**On the ionisation energy and electron affinity of films with (11-20) faces that contain oxygen**

Calculations with PBEsol in VASP gave the ionisation energy and electron affinity of 16 films with (11-20) faces that contain oxygen, which are collected in the table below.

```
crystal	crystal structure	film	ionisation energy (eV)	electron affinity (eV)
YSc2Cu3O6(11-20)	–	10 Å, Y at the surface	3.365	1.447
Ba2SO(11-20)	R-3m	8.3 Å	3.822	1.543
LaLuO3(11-20)	P3m1	3.7 Å	4.541	1.619
CuScO2(11-20)	–	10 Å, Sc at the surface	4.326	2.028
Mg2ZnO3(11-20)	P-3m1	4.5 Å	4.332	3.848
HfTeO(11-20)	P3m1	3.5 Å	5.949	3.860
LiInO2(11-20)	R-3m	9.5 Å	5.498	3.930
MgZn2O3(11-20)	P3m1	9.7 Å	5.663	4.072
Y6Sc3Al3Se4O14(11-20)	–	8 Å, Se at the surface	6.744	4.226
GaAgO2(11-20)	R-3m	7.5 Å	5.244	4.523
In2AgAuO4(11-20)	P-6m2	4.9 Å	4.724	4.645
YCoO3(11-20)	R-3c	5.3 Å	4.934	4.860
ZnCoSO(11-20)	P3m1	3.4 Å	4.960	4.892
GaInO3(11-20)	R3c	10.5 Å	7.058	5.599
Li2NbBiO6(11-20)	R-3	7.8 Å	7.038	5.993
PdAs2O6(11-20)	P-31m	7.4 Å	6.544	6.459
```

No crystal in the table exceeded GaInO3(11-20) in ionisation energy (7.058 eV), and none fell below YSc2Cu3O6(11-20) (3.365 eV). The table showed a tendency for the ionisation energy to be higher in crystals where the electron affinity was larger.

Compared with HfTeO(11-20), In2AgAuO4(11-20) had a larger electron affinity, 4.645 eV against 3.860 eV, and yet a lower ionisation energy, 4.724 eV against 5.949 eV, contrary to the tendency. The ionisation energy of Mg2ZnO3(11-20) was 4.332 eV and that of HfTeO(11-20) was 5.949 eV, a clear difference, while their electron affinity was nearly equal at 3.848 eV and 3.860 eV.